For 9 crystals of space group I-4m2, the transverse speed of sound and elastic constant C13 were calculated with LDA in CP2K and collected in the table below.

```
crystal   transverse speed of sound (km/s)  C13 (GPa)
AlGa2Sb3                              2.53       40.2
Ge4Sn                                 2.80       42.0
Al2TlP3                               3.02       60.4
Al2InP2N                              3.48       78.4
Si4GeSn                               3.80       53.6
Al3AsP2                               4.03       62.3
Si5Sn                                 4.08       56.6
AlB2AsP2                              5.19       73.3
B3PN2                                 8.85      141.4
```

Where the elastic constant C13 was higher, the transverse speed of sound was mostly higher too. Not every pair followed it. Al2InP2N had a higher elastic constant C13 than Si5Sn (78.4 GPa against 56.6 GPa), but a transverse speed of sound of 3.48 km/s, which was lower than the 4.08 km/s of Si5Sn.

Likewise, Al2TlP3 had a higher elastic constant C13 than Si4GeSn, 60.4 GPa compared with 53.6 GPa. Its transverse speed of sound, at 3.02 km/s, was nevertheless lower than the 3.80 km/s recorded for Si4GeSn. The elastic constant C13 ranged from 40.2 GPa for AlGa2Sb3 to 141.4 GPa for B3PN2.